For each of 10 elemental crystals, the table shows the density and volume per atom. These are calculated values (PBE, VASP).

| crystal | structure | density (g/cm³) | volume per atom (Å³) |
|---|---|---|---|
| Re | Ia-3 | 15.40 | 20.1 |
| Pb | Pm-3n | 10.46 | 32.9 |
| Sr | R-3 | 2.38 | 61.0 |
| Au | I4_1/amd | 16.60 | 19.7 |
| Se | C2 | 4.40 | 29.8 |
| Pt | bcc | 20.36 | 15.9 |
| Be | Pm-3 | 1.72 | 8.7 |
| Ta | P-1 | 16.14 | 18.6 |
| N | Imma | 2.54 | 9.2 |
| In | P-62m | 6.80 | 28.0 |

The density and the volume per atom show no clear relation in this table. Density is the mean atomic mass divided by the volume per atom. With mass in u and volume in Å³, multiply by 1.6605 to get g/cm³. The range of volume per atom runs from 8.7 Å³ for Be up to 61.0 Å³ for Sr. Measured volumes are usually a bit smaller than those from PBE, so its densities run slightly low.